For 8 crystals of space group R-3, the following table gives the band gaps as calculated with PBE+D3 in CP2K 2026.2. For the geometry, we relied on structures that had already been relaxed with PBEsol. The mean atomic mass is fixed by the formula, so it is not a calculated result like the rest.

```
crystal	band gap (eV)	mean atomic mass (u)
Ba3Au2	0.00	161
La2AlGaO6	4.42	47
SiGe3O8	1.48	31
CsBrF6	4.05	41
La4Al3GaO12	4.20	45
La4AlGa3O12	4.18	49
Li8PbO6	2.69	24
GaInO3	1.76	47
```

Sorting by band gap leaves the mean atomic mass scattered without a clear pattern. Taking the 3 crystals that contain lanthanum on their own, their band gap averages 4.27 eV. For the remaining crystals the mean is 2.00 eV.